Below are the change in volume per atom, distance to the site's neighbours and substitution energy of 7 point defects in crystals that contain iron. All values were calculated with SevenNet-l3i5 using SevenNet.

| crystal | crystal structure | defect | change in volume (%) | mean distance to neighbours (Å) | substitution energy (eV) |
|---|---|---|---|---|---|
| CaFe2As2 | I4/mmm | Ge-doped, cell of 25 atoms | -0.37 | 2.33 | 0.3 |
| Mn3Fe3Co2 | P-4m2 | Ag-doped, cell of 32 atoms | 2.57 | 2.58 | 1.7 |
| Fe | bcc | Ti-doped, cell of 32 atoms | -0.30 | 2.52 | -0.9 |
| VFeB2 | Amm2 | Pt-doped, cell of 28 atoms | 2.17 | 2.28 | 1.6 |
| LiFeP | P4/nmm | As-doped, cell of 24 atoms | 1.81 | 2.33 | 0.7 |
| FeNi | P4/mmm | Mn-doped, cell of 32 atoms | -0.01 | 2.51 | 0.1 |
| Fe2CoNi5 | Pmmm | Al-doped, cell of 32 atoms | 0.25 | 2.52 | -1.4 |

On the whole, the change in volume per atom follows the substitution energy upward, although some crystals may not fit the trend. Ge-doped CaFe2As2 and Al-doped Fe2CoNi5 go against this. The substitution energy of Ge-doped CaFe2As2 is higher (0.3 eV versus -1.4 eV), but its change in volume per atom, -0.37 %, is smaller than the 0.25 % of Al-doped Fe2CoNi5. Ag-doped Mn3Fe3Co2 comes out on top for substitution energy with 1.7 eV, while Al-doped Fe2CoNi5 sits at the bottom with -1.4 eV.

The defect energies are for neutral defects, with atoms exchanged with the pure elements.